**On the density, mean nearest-neighbour distance and band gap of crystals that contain zinc**

For 8 crystals that contain zinc, the density, mean nearest-neighbour distance and band gap were calculated with revPBE+D3(BJ), using Quantum ESPRESSO 7.5. The results are collected in the following table. The mean atomic mass was not a result of the calculations. It followed directly from the formula.

| crystal | density (g/cm³) | mean nearest-neighbour distance (Å) | mean atomic mass (u) | band gap (eV) |
|---|---|---|---|---|
| ZnSe2 (CdI2 type) | 6.5 | 2.5630 | 74.4 | 0.0 |
| ZnSe2 (P6_3/mmc) | 6.3 | 2.5713 | 74.4 | 0.0 |
| ZnSe2 (Pa-3) | 6.2 | 2.4535 | 74.4 | 0.8 |
| ZnTe (zinc blende) | 5.8 | 2.6218 | 96.5 | 1.5 |
| MgZnO2 (R-3m) | 5.3 | 2.1128 | 30.4 | 2.4 |
| BaZn (CsCl type) | 5.1 | 3.4917 | 101.4 | 0.0 |
| ZnS (P6_3mc) | 4.2 | 2.3140 | 48.7 | 2.4 |
| ZnCl2 (P4_2/nmc) | 3.2 | 2.2903 | 45.4 | 3.9 |

- Where the density was higher, the band gap was mostly smaller.
- This did not hold for ZnSe2 (Pa-3) and BaZn. The density of ZnSe2 (Pa-3) was higher (6.2 g/cm³ against 5.1 g/cm³), while its band gap was larger (0.8 eV against 0.0 eV).
- Among the crystals of the table, ZnSe2 (CdI2 type) had the highest density, at 6.5 g/cm³, and ZnCl2 the lowest, at 3.2 g/cm³.